## Calculated minimum direct gaps for crystals that contain tellurium

Calculated here with vdW-DF2 in SIESTA 5.4.2: minimum direct gaps of 7 crystals that contain tellurium, one row per crystal. For the structures, a prior PBEsol relaxation was used. Mean atomic mass comes from the chemical formula, not from the calculations.

| crystal | structure | minimum direct gap (eV) | mean atomic mass (u) |
|---|---|---|---|
| PbTe | rock salt | 0.8 | 167 |
| SnPb4TeSe4 | R3m | 0.4 | 139 |
| GaInCu2Te4 | I-4 | 0.2 | 103 |
| MgCd5Te3Se3 | P3m1 | 0.3 | 101 |
| Sb2TeS2 | I4_1md | 1.2 | 87 |
| Mg3HgTe3S | Pmm2 | 1.3 | 86 |
| Ga2TeS2 | I4_1md | 2.1 | 66 |

The largest minimum direct gap in the table belongs to Ga2TeS2 (2.1 eV), the smallest minimum direct gap to GaInCu2Te4 (0.2 eV). Crystals with a higher mean atomic mass tend to have a smaller minimum direct gap, though not in every case. An exception is PbTe against GaInCu2Te4. Its mean atomic mass is higher (167 u against 103 u), yet its minimum direct gap is larger (0.8 eV against 0.2 eV).